In a series of GPAW 26.7.0 calculations with revPBE, the density of states near the Fermi level and density were determined for 7 crystals of space group P4/mmm, and the table summarizes the outcome. The mean atomic mass is included for comparison. It follows from the formula and is not an outcome of the calculations.

<table>
<tr><th>crystal</th><th>DOS within 0.2 eV of the Fermi level (states/eV per atom)</th><th>density (g/cm³)</th><th>mean atomic mass (u)</th></tr>
<tr><td>Sc2PCl3</td><td>0.331</td><td>2.68</td><td>37.9</td></tr>
<tr><td>HfTaMo2</td><td>1.262</td><td>12.82</td><td>137.8</td></tr>
<tr><td>Sc2PBr3</td><td>0.367</td><td>3.79</td><td>60.1</td></tr>
<tr><td>Sc2PI3</td><td>0.457</td><td>4.45</td><td>83.6</td></tr>
<tr><td>IrRu</td><td>0.957</td><td>17.14</td><td>146.6</td></tr>
<tr><td>Zr4Cu3Ir</td><td>1.038</td><td>8.66</td><td>93.5</td></tr>
<tr><td>Nb4Cu3Ir</td><td>0.784</td><td>10.08</td><td>94.3</td></tr>
</table>

At the upper end of the density of states near the Fermi level values stands HfTaMo2 with 1.262 states/eV per atom, and at the lower end stands Sc2PCl3 with 0.331 states/eV per atom. A general tendency emerges from the data, in that a higher density of states near the Fermi level is usually found in crystals with a higher density. An exception to the trend appears when IrRu is compared with HfTaMo2. The density of IrRu, 17.14 g/cm³, is higher than that of HfTaMo2, 12.82 g/cm³, and still its density of states near the Fermi level is lower, 0.957 states/eV per atom against 1.262 states/eV per atom. The mean density of states near the Fermi level amounts to 0.385 states/eV per atom among the 3 crystals that contain phosphorus and to 1.010 states/eV per atom among the remaining ones. When one element is exchanged for the next one down its group, as in Sc2PCl3 0.331 states/eV per atom, Sc2PBr3 0.367 states/eV per atom, Sc2PI3 0.457 states/eV per atom, the density of states near the Fermi level increases at each step.

The volumes from revPBE are usually slightly larger than measured, and the densities are correspondingly a little too low.